**Electron affinity, band gap and ionisation energy of films that contain oxygen**

I calculated the electron affinity, band gap and ionisation energy of 6 films that contain oxygen with HSE06+D3(BJ), using the unnamed code, and the values are collected in the table below. The structures themselves come from an earlier relaxation with PBEsol.

```
crystal        crystal structure    film  electron affinity (eV)  band gap (eV)  ionisation energy (eV)
Ag2O(111)                  Pn-3m   5.4 Å                    4.19            1.6                     5.8
BiVO4(100)                P4/nbm  11.2 Å                    4.99            2.8                     7.8
Li2VAlO4(100)               Pmmn  10.1 Å                    1.40            3.0                     4.4
Gd2O3(0001)                P-3m1   5.8 Å                    2.08            4.8                     6.9
SiO2(10-10)               P3_121   5.7 Å                    4.72            5.1                     9.9
ZrTiO4(100)               Pmn2_1   3.9 Å                    2.73            5.9                     8.7
```

- SiO2(10-10) comes out on top in ionisation energy at 9.9 eV, while Li2VAlO4(100) sits at the bottom with 4.4 eV.
- As far as I can see, band gap and ionisation energy tend to rise together here.
- One case that goes against this is Li2VAlO4(100) and Ag2O(111): Li2VAlO4(100) has the larger band gap of the two (3.0 eV against 1.6 eV), yet its ionisation energy of 4.4 eV is lower than the 5.8 eV of Ag2O(111).